**Minimum optical phonon frequency and lattice parameter a for a set of crystals of space group R3**

Please find below the minimum optical phonon frequency and lattice parameter a of 8 crystals of space group R3, which I calculated with PET-OMAD-S+D3(BJ) in UPET.

```
crystal     min. optical phonon at Γ (cm⁻¹)  a (Å)
Li2BiAsO6                               119   5.15
Li2VBiO6                                138   5.15
AlGa5As4P2                               55   6.75
Li2NbBiO6                               132   5.29
YScCl6                                   60   6.48
Li2BiPO6                                137   5.02
Li2BiSbO6                               110   5.31
Ru4Si3Ge                                132   6.58
```

The lattice parameter a ranges from 5.02 Å for Li2BiPO6 to 6.75 Å for AlGa5As4P2. The lattice parameter a and the minimum optical phonon frequency tend to move in opposite directions: crystals with a larger lattice parameter a mostly show a lower minimum optical phonon frequency. This does not hold for Ru4Si3Ge and Li2BiSbO6. The lattice parameter a of Ru4Si3Ge is larger, at 6.58 Å against 5.31 Å, but its minimum optical phonon frequency is higher, at 132 cm⁻¹ against 110 cm⁻¹. Averaged over the 5 crystals that contain oxygen, the lattice parameter a is 5.18 Å. For the remaining crystals it is 6.60 Å. For Li2BiPO6 5.02 Å, Li2BiAsO6 5.15 Å, Li2BiSbO6 5.31 Å, in which one element is replaced by the next one down its group, the lattice parameter a rises each time.